The phonon-limited electron mobility at 300 K, phonon-limited hole mobility at 300 K and density of 10 crystals with the half-Heusler structure appear in the table that follows. They come from calculations with r2SCAN, carried out in VASP. The mobility also draws on other calculations: HSE06 bands from VASP, and GGA electron–phonon couplings from Quantum ESPRESSO.

```
crystal  electron mobility at 300 K (cm²/(V s))  hole mobility at 300 K (cm²/(V s))  density (g/cm³)
ScAuSi                                      179                               509.8            7.667
TaRuP                                       591                               157.1           10.516
NbRuAs                                      544                               140.5            8.536
NbGaPt                                     1402                               967.6           10.857
LiZnN                                       838                                63.5            4.972
BaSrSi                                       19                                25.3            3.490
NbRuP                                       676                               162.5            7.580
BaSrSn                                       26                                16.5            4.091
ScPdP                                        61                               710.7            5.671
ScRhTe                                      133                               558.6            7.379
```

At one end of the range of densities stands NbGaPt, with 10.857 g/cm³. At the other end is BaSrSi, with 3.490 g/cm³. As a general tendency, where the phonon-limited electron mobility at 300 K is higher, the density is higher too. This does not hold for every pair. Although the phonon-limited electron mobility at 300 K of LiZnN (838 cm²/(V s)) is higher than that of ScAuSi (179 cm²/(V s)), the density of LiZnN is lower: 4.972 g/cm³ against 7.667 g/cm³. Comparing NbRuP with NbRuAs gives another exception. Although NbRuP has the higher phonon-limited electron mobility at 300 K, at 676 cm²/(V s) against 544 cm²/(V s), its density of 7.580 g/cm³ is lower than the 8.536 g/cm³ found for NbRuAs. Splitting the table, the mean density is 8.991 g/cm³ for the 3 crystals that contain niobium and 6.255 g/cm³ for the remaining ones.